Minimum optical phonon frequency, elastic constant C12, shear modulus and density across crystals of space group Fm-3m

For 7 crystals of space group Fm-3m I calculated the minimum optical phonon frequency, elastic constant C12, shear modulus and density with SevenNet-0, using SevenNet. The results are in the table below.

```
crystal    min. optical phonon at Γ (cm⁻¹)  C12 (GPa)  shear modulus (GPa)  density (g/cm³)
La2ScAlO6                           -214.7      104.5                   73            6.084
Ca2TiRuO6                           -208.9      114.6                   68            4.518
TiSnPb2O6                           -136.8      109.1                   66            8.472
HfTiIr6                               54.0      245.3                   62           18.944
NiW3                                 101.6      281.8                   43           16.849
Sr6SnPbO2                             38.2       32.1                   20            5.212
HfNbCl6                              -86.3        7.6                   16            3.325
```

The highest minimum optical phonon frequency in the table belongs to NiW3 (101.6 cm⁻¹), the lowest to La2ScAlO6 (-214.7 cm⁻¹). On the whole, shear modulus falls as minimum optical phonon frequency rises in this table, with some exceptions. One case against the trend: for HfTiIr6 the minimum optical phonon frequency is 54.0 cm⁻¹ and the shear modulus is 62 GPa, for HfNbCl6 the minimum optical phonon frequency is -86.3 cm⁻¹ and the shear modulus is 16 GPa. The higher minimum optical phonon frequency here comes with the higher shear modulus. Of the entries, 4 contain oxygen. Their mean minimum optical phonon frequency is -130.6 cm⁻¹, while the other crystals come to 23.1 cm⁻¹. I list imaginary phonon frequencies as negative numbers in the table. Any negative entry therefore means the structure is not stable as given.